Listed below are 9 crystals that contain palladium. Their volume per atom and density were calculated in SevenNet 0.13.0 with SevenNet-l3i5. The mean atomic mass is not calculated but taken from the formula.

```
crystal,structure,volume per atom (Å³),density (g/cm³),mean atomic mass (u)
SrPdO2,P4/mmm,14.70,6.38,56.5
HfPdSi2,Pmma,16.55,8.55,85.3
PdSe,NiAs type,18.97,8.12,92.7
CoPdSi2,Pmmn,12.57,7.32,55.4
TiPdSi,F222,15.36,6.57,60.8
AuPd,R-3m,16.77,15.02,151.7
BePdF6,R-3,10.46,4.55,28.7
TiPd2IrSi4,Pm,14.82,7.92,70.7
CaPdO2,P4/mmm,13.29,5.58,44.6
```

Of all entries, PdSe has the largest volume per atom and BePdF6 the smallest volume per atom, with 18.97 Å³ and 10.46 Å³. Volume per atom and mean atomic mass tend to rise together in this table. For PdSe the volume per atom is larger than for AuPd (18.97 Å³, 16.77 Å³), but the mean atomic mass is lower (92.7 u, 151.7 u). Similar volume per atom, different mean atomic mass: HfPdSi2 has 16.55 Å³ and 85.3 u, AuPd has 16.77 Å³ and 151.7 u.